This screening covers 6 crystals of three elements. For each crystal, the elastic constant C12 and volume per atom were computed at the r2SCAN+D3(BJ) level using VASP.

```
crystal,structure,C12 (GPa),volume per atom (Å³)
Al4As3P,P-43m,61.4,21.951
GeSeS,P3m1,44.1,21.237
HfSnS4,P3m1,32.7,22.721
HfSeS,P3m1,27.5,23.619
In2SbAs,P-4m2,25.9,31.340
BiSbSe3,R3m,25.4,27.999
```

There is an inverse tendency between volume per atom and elastic constant C12. Crystals with a larger volume per atom mostly show a lower elastic constant C12. An example against the trend is Al4As3P. Its volume per atom of 21.951 Å³ exceeds the 21.237 Å³ of GeSeS. Its elastic constant C12 of 61.4 GPa is nonetheless higher than that of GeSeS, which is 44.1 GPa. The mean volume per atom is 22.526 Å³ for the 3 crystals that contain sulfur. It is 27.097 Å³ for all other crystals listed.